**Surface energy and mean nearest-neighbour distance of films with (010) faces**

The table below lists the surface energy and mean nearest-neighbour distance of 8 films with (010) faces, all calculated with PET-MAD-S 1.6 in UPET.

| crystal | crystal structure | film | surface energy (J/m²) | mean nearest-neighbour distance (Å) |
|---|---|---|---|---|
| HfTaSi(010) | Amm2 | 5.3 Å | 2.268 | 2.6585 |
| Pt2TeSe2S(010) | Cm | 5.7 Å | 0.932 | 2.4052 |
| TaNbP2(010) | Pc | 9.4 Å | 2.288 | 2.4726 |
| Ti3CN2(010) | Cmmm | 19.1 Å | 1.636 | 2.0924 |
| WMoSi4(010) | Cmmm | 11.8 Å | 2.115 | 2.5474 |
| TiTaSi4(010) | P2_1/m | 7.2 Å | 1.768 | 2.4674 |
| NbWO4(010) | Cmmm | 10.5 Å | 1.548 | 1.9595 |
| ScInN2(010) | Pmmn | 9.2 Å | 1.114 | 2.2384 |

The largest mean nearest-neighbour distance in the table belongs to HfTaSi(010) (2.6585 Å), the smallest to NbWO4(010) (1.9595 Å). The mean nearest-neighbour distance and the surface energy go roughly hand in hand: a larger mean nearest-neighbour distance usually comes with a higher surface energy. An exception is found in Pt2TeSe2S(010) and Ti3CN2(010), where the crystal with the larger mean nearest-neighbour distance, Pt2TeSe2S(010) (2.4052 Å against 2.0924 Å), has the lower surface energy, 0.932 J/m² against 1.636 J/m².